Surface energy and mean nearest-neighbour distance across films that contain hafnium

The table below lists the surface energy and mean nearest-neighbour distance of 15 films that contain hafnium, calculated with PBE in GPAW.

```
crystal,crystal structure,film,surface energy (J/m²),mean nearest-neighbour distance (Å)
HfGa(11-20),WC type,10.9 Å,1.31,2.8731
Hf2NiRu(110),Heusler,11.4 Å,1.71,2.7156
HfAl3(100),I4/mmm,4.0 Å,1.69,2.7094
HfSiTe4(110),Cmc2_1,7.6 Å,0.52,2.6809
HfSiSe(100),P4/nmm,5.3 Å,1.80,2.6254
ZrHfSi2(010),P2_1/m,3.8 Å,1.89,2.5791
YHfCoNi(010),Pmc2_1,15.4 Å,1.44,2.5705
HfTiS4(010),Pc,17.9 Å,0.35,2.4166
ZrHfN2(110),P4/mmm,4.6 Å,1.47,2.2303
Hf2VC3(100),C2/m,13.5 Å,1.44,2.1508
HfTi2N3(001),Immm,4.6 Å,2.76,2.1257
Sr2ZrHfO6(001),P2_1/c,11.7 Å,1.16,2.1223
HfMoC(11-20),P3m1,4.7 Å,2.63,2.0862
HfO2(100),P4_2/nmc,5.4 Å,1.69,2.0836
HfSiO4(110),F-43m,8.7 Å,1.54,1.6859
```

Setting the mean nearest-neighbour distance beside the surface energy, we see no recognizable trend in the values of this table. Of the crystals in the table, HfGa(11-20) has the largest mean nearest-neighbour distance, 2.8731 Å, and HfSiO4(110) the smallest, 1.6859 Å.